Values of work function and density of states near the Fermi level across films that contain nickel

This table holds the work function and density of states near the Fermi level for 11 films that contain nickel. None of it is measured: the numbers were computed with PBEsol, using VASP 6.6.1. Before these calculations, all structures had been relaxed with PBE.

| crystal | crystal structure | film | work function (eV) | DOS within 0.2 eV of the Fermi level (states/eV per atom) |
|---|---|---|---|---|
| NiB(001) | Cmcm | 7.5 Å | 5.205 | 0.372 |
| NiSi(001) | Pnma | 11.2 Å | 4.526 | 0.403 |
| ZnNi(110) | P4/mmm | 9.6 Å | 4.563 | 0.408 |
| AlNi(110) | CsCl type | 18.4 Å | 4.833 | 0.466 |
| NiRu2Si6(100) | Immm | 5.8 Å | 4.841 | 0.472 |
| NiPdSi(110) | half-Heusler | 9.8 Å | 4.951 | 0.488 |
| NiPtSiGe(010) | P2_1/m | 5.4 Å | 4.769 | 0.580 |
| ZrNiGe2(100) | Pmn2_1 | 5.9 Å | 4.235 | 0.585 |
| InNi2(001) | – | 7 Å, Ni at the surface | 4.147 | 1.059 |
| VNi2(010) | Immm | 8.9 Å | 4.593 | 1.338 |
| CoNiMo2(110) | Pmmm | 6.5 Å | 5.046 | 1.357 |

Of all the entries, NiB(001) has the largest work function, at 5.205 eV, and InNi2(001) has the smallest, at 4.147 eV. We see no clear connection between the density of states near the Fermi level and the work function in these crystals.